Density, formation energy and lattice parameter a in crystals of space group Im-3

For 6 crystals of space group Im-3, density, formation energy and lattice parameter a were calculated with PET-OMAD-S, using UPET 0.3.1. The results are collected below.

| crystal | density (g/cm³) | formation energy (eV/atom) | a (Å) |
|---|---|---|---|
| Al12W | 3.9 | −0.0620 | 7.535 |
| NbAl12 | 3.2 | −0.0870 | 7.600 |
| CaOs4Sb12 | 9.3 | −0.1138 | 9.317 |
| SrOs4Sb12 | 9.4 | −0.1437 | 9.329 |
| LaRu4As12 | 7.8 | −0.4878 | 8.501 |
| LaRu4P12 | 5.9 | −0.7618 | 8.035 |

No crystal in the table exceeds the density of SrOs4Sb12, 9.4 g/cm³, and none falls below that of NbAl12, 3.2 g/cm³. Density and lattice parameter a mostly change together, with higher densities going along with larger lattice parameters a. The trend does not always hold. Al12W has a higher density than NbAl12 (3.9 g/cm³ against 3.2 g/cm³), yet its lattice parameter a is smaller: 7.535 Å compared with 7.600 Å.